**Crystals of four elements compared by band gaps**

For 17 crystals of four elements, we calculated the band gaps with DD-r2SCANH in the unnamed plane-wave code, and the results are listed in the table. Before these calculations, the structures had been relaxed with HSE06, which is not the method used for the values here. Do not confuse the mean atomic mass with the calculated values. It is taken from the formula.

| crystal | band gap (eV) | mean atomic mass (u) |
|---|---|---|
| LaLuGa2O6 (R32) | 6.57 | 55 |
| InCu2BS4 (I-4) | 2.51 | 48 |
| LiAgB2S4 (I-4) | 3.39 | 33 |
| Lu2VBiO8 (I-4) | 4.14 | 61 |
| YSc2Cu3O6 (C2/m) | 4.12 | 39 |
| Hf4PdPt3Ge4 (P-43m) | 1.25 | 141 |
| Cd2Sn2AsP3 (C2) | 0.96 | 79 |
| Cd2Ge2AsP3 (C2) | 1.35 | 67 |
| Al2GaAg3S6 (P31m) | 2.71 | 53 |
| InAgGeSe4 (I-4) | 2.14 | 87 |
| LiAgB2Te4 (I-4) | 2.25 | 81 |
| Li2InBS4 (I-4) | 4.83 | 33 |
| Mg2AlCuSe4 (I-42m) | 3.26 | 57 |
| Cd2Si2AsP3 (C2) | 2.00 | 56 |
| Ti4PdPt3Ge4 (P-43m) | 1.32 | 98 |
| LiAgB2O4 (I-4) | 5.97 | 25 |
| Zr4PdPt3Ge4 (P-43m) | 1.33 | 112 |

Of all the crystals listed, LaLuGa2O6 has the largest band gap (6.57 eV) and Cd2Sn2AsP3 the smallest (0.96 eV). As a rule, the crystals with a larger band gap have a lower mean atomic mass, though the rule is not strict. A counterexample is Lu2VBiO8, which has a larger band gap than InCu2BS4 (4.14 eV against 2.51 eV) and still a mean atomic mass that is higher (61 u against 48 u). The series Ti4PdPt3Ge4 1.32 eV, Zr4PdPt3Ge4 1.33 eV, Hf4PdPt3Ge4 1.25 eV changes one element within its group, and the band gap goes up at some steps and down at others. It helps to group the crystals. Those that contain oxygen, 4 in all, have a mean band gap of 5.20 eV, while the others come to 2.25 eV.